### Density, band gap and lattice parameter a for a set of crystals of space group I-4m2 that contain sulfur

This table holds the density, band gap and lattice parameter a that I calculated for 9 crystals of space group I-4m2 that contain sulfur. The calculations were done with LDA in Quantum ESPRESSO 7.5. The column with the mean atomic mass comes from the formulas, not from the calculations.

```
crystal    density (g/cm³)  band gap (eV)  a (Å)  mean atomic mass (u)
MgCd4SeS4             4.72           1.06   4.09                    68
ZnCd6S7               4.95           0.98   4.02                    69
Cd4PbSeS4             5.49           0.95   4.16                    86
Cd4SnSeS4             4.97           0.50   4.15                    78
Cd4HgSeS4             5.80           0.43   4.12                    86
Sc2SeS2               3.39           0.27   3.77                    47
ZrTiS4                3.63           0.00   4.89                    45
ZnHg6S7               7.47           0.00   4.04                   107
CaMoS2Cl              3.45           0.00   3.82                    47
```

For the 5 crystals that contain cadmium, the band gap averages 0.78 eV. For all other crystals in the table it averages 0.07 eV. Within this set, the mean atomic mass does not follow the band gap in any recognizable manner. As is usual for LDA, the calculated band gaps are expected to be smaller than measured ones. The results do not establish that all of these crystals can be made. Some of them are only known on paper.